Films with (110) faces: minimum direct gap and electron affinity

The table lists the minimum direct gap and electron affinity of 11 films with (110) faces, as calculated with HSE06 in VASP 6.6.1. The crystal structures had been relaxed with PBE before these calculations.

| crystal | crystal structure | film | minimum direct gap (eV) | electron affinity (eV) |
|---|---|---|---|---|
| GaSb(110) | zinc blende | 4.4 Å | 1.9 | 3.649 |
| GeSnO4(110) | I4_1md | 4.7 Å | 3.6 | 5.894 |
| PbS(110) | rock salt | 12.7 Å | 1.8 | 3.237 |
| CaSe(110) | rock salt | 8.4 Å | 2.9 | 2.175 |
| Si(110) | diamond | 13.6 Å, H-capped | 1.6 | 3.491 |
| HgTe(110) | zinc blende | 14.1 Å | 0.8 | 4.582 |
| HgSe(110) | zinc blende | 4.4 Å | 1.9 | 4.026 |
| BP(110) | zinc blende | 6.4 Å | 2.4 | 4.816 |
| BeS(110) | zinc blende | 15.5 Å | 4.3 | 3.369 |
| GeSe2(110) | I-42d | 10.7 Å | 2.3 | 4.472 |
| MgSnPb4S6(110) | P2/m | 3.6 Å | 1.5 | 3.328 |

In this table, electron affinity and minimum direct gap do not appear to be related in any clear way. The largest minimum direct gap in the table is found for BeS(110) (4.3 eV), the smallest for HgTe(110) (0.8 eV). BeS(110) and MgSnPb4S6(110) have nearly the same electron affinity (3.369 eV and 3.328 eV) but clearly different minimum direct gap values (4.3 eV and 1.5 eV).